The values below were calculated, not measured. They cover maximum gap near the Fermi level, distance to the site's neighbours and maximum atomic spin moment for 6 point defects in crystals that contain silicon and were obtained with PBEsol in VASP 6.6.1.

```
crystal,crystal structure,defect,max. gap near the Fermi level (eV),mean distance to neighbours (Å),max. spin moment of an atom (μB)
Si3N4,P6_3/m,"C-doped, cell of 42 atoms",2.8,1.8097,0.35
SrSi6N8,Imm2,12.5% C,1.9,1.7900,0.33
SiGeO4,C222_1,"Fe-doped, cell of 24 atoms",0.9,1.7681,3.03
SiO2,P3_121,5.56% N,4.0,1.7028,0.54
Si5SnN8,Pm,"Se-doped, cell of 28 atoms",0.7,2.3159,0.27
HfSi2SnO8,I-4m2,"Bi-doped, cell of 36 atoms",0.9,2.0488,0.25
```

The largest distance to the site's neighbours was found for Se-doped Si5SnN8, at 2.3159 Å. The smallest distance to the site's neighbours was that of SiO2 with 5.56% N, at 1.7028 Å. Where the maximum atomic spin moment was larger, the distance to the site's neighbours was mostly smaller. Against this tendency, C-doped Si3N4 had a larger maximum atomic spin moment than SrSi6N8 with 12.5% C (0.35 μB and 0.33 μB) but a larger distance to the site's neighbours (1.8097 Å and 1.7900 Å).